# Table of maximum zone-centre phonon frequency without LO shift, lattice parameter c and elastic constant C11, crystals of space group I-42d that contain selenium

The table lists the maximum zone-centre phonon frequency without LO shift, lattice parameter c and elastic constant C11 of 11 crystals of space group I-42d that contain selenium. All values were calculated with PET-OMAD-S in UPET.

```
crystal  max. phonon at Γ, no LO shift (cm⁻¹)    c (Å)  C11 (GPa)
GaAgSe2                                 233.8  11.1053         73
AlAgSe2                                 348.6  11.0437         75
AlCuSe2                                 353.7  11.0180         92
TlCuSe2                                 200.8  11.7569         68
Cd2TeSe                                 181.4  12.5456         55
Mg2TeSe                                 292.3  12.3609         46
SiSe2                                   440.8   9.2243         40
GaCuSe2                                 238.9  11.0655         89
LiGaSe2                                 352.3  10.8349         52
TlAgSe2                                 176.6  12.1644         58
LiTlSe2                                 357.6  12.0087         37
```

In most cases, where the lattice parameter c is larger, the maximum zone-centre phonon frequency without LO shift is lower. Not all pairs follow the trend. Mg2TeSe has a larger lattice parameter c than TlCuSe2 (12.3609 Å vs. 11.7569 Å). Its maximum zone-centre phonon frequency without LO shift is higher, though: 292.3 cm⁻¹ vs. 200.8 cm⁻¹. The maximum zone-centre phonon frequency without LO shift spans from 176.6 cm⁻¹ for TlAgSe2 to 440.8 cm⁻¹ for SiSe2. Lattice parameter c: 11.1053 Å for GaAgSe2, 11.0180 Å for AlCuSe2. Maximum zone-centre phonon frequency without LO shift: 233.8 cm⁻¹ and 353.7 cm⁻¹. Close in the first, clearly apart in the second.